For 16 crystals that contain tantalum, we worked out the densities of states near the Fermi level. The method was revPBE, and the program was GPAW. The table shows the values. The relaxation of the structures was done beforehand, with PBEsol. We did not calculate the mean atomic mass. It comes directly from the formula of each crystal.

```
crystal	mean atomic mass (u)	DOS within 0.2 eV of the Fermi level (states/eV per atom)
Ta2NbN3 (P-6)	82.8	0.10
TiTaSi2Ge2 (C2)	71.7	0.28
TiTaAl4 (Amm2)	56.1	0.42
TaNbS2F4 (P4/mmm)	51.7	0.44
TiTaS4 (Cmmm)	59.5	0.47
TiTaNb2Rh4 (Amm2)	103.3	0.47
TaGaGeC (R3m)	83.8	0.50
TaSeO (Pmn2_1)	92.0	0.55
TaGe2Pb (P-4m2)	133.4	0.61
TaTeO (Pmn2_1)	108.2	0.61
TaFeB (P-62m)	82.5	0.61
Ta2CuRu (I4/mmm)	131.6	0.71
TiTaRu2 (P4/mmm)	107.7	0.77
TiTaNb2Ru4 (Amm2)	102.4	0.95
Ta3V3GaGe (R3)	104.8	1.49
Zr2Ta3 (R-3m)	145.1	1.63
```

Zr2Ta3 has the highest density of states near the Fermi level in the table, at 1.63 states/eV per atom. Ta2NbN3 has the lowest density of states near the Fermi level, at 0.10 states/eV per atom. Crystals with a higher density of states near the Fermi level mostly have a higher mean atomic mass as well. This is a trend, not a strict rule. An exception is TaFeB. Its density of states near the Fermi level is higher than that of TiTaNb2Rh4, at 0.61 states/eV per atom against 0.47 states/eV per atom. Its mean atomic mass is lower, though, at 82.5 u against 103.3 u.